Computed maximum atomic spin moment and mean nearest-neighbour distance for crystals that contain oxygen

Using VASP at the LAK level, we calculated the maximum atomic spin moment and mean nearest-neighbour distance of 6 crystals that contain oxygen. The table summarizes the results.

\begin{tabular}{lrr}
\hline
crystal & max. spin moment of an atom (μB) & mean nearest-neighbour distance (Å) \\
\hline
NaNdZr2O6 (Fm-3m) & 2.988 & 2.245 \\
Ba2WMoO6 (Fm-3m) & 2.147 & 2.186 \\
Sr2YFeO6 (Fm-3m) & 2.751 & 2.098 \\
Gd2O3 (P6/mmm) & 6.710 & 2.351 \\
SrCaRu2O6 (Fm-3m) & 1.431 & 2.146 \\
Sr2ZrFeO6 (Fm-3m) & 1.818 & 2.097 \\
\hline
\end{tabular}

Gd2O3 has the largest mean nearest-neighbour distance in the table at 2.351 Å, while Sr2ZrFeO6 has the smallest at 2.097 Å. Crystals with a larger mean nearest-neighbour distance tend to have a larger maximum atomic spin moment as well. Ba2WMoO6 departs from this trend: its mean nearest-neighbour distance of 2.186 Å exceeds the 2.098 Å of Sr2YFeO6, yet its maximum atomic spin moment of 2.147 μB is smaller than the 2.751 μB of Sr2YFeO6.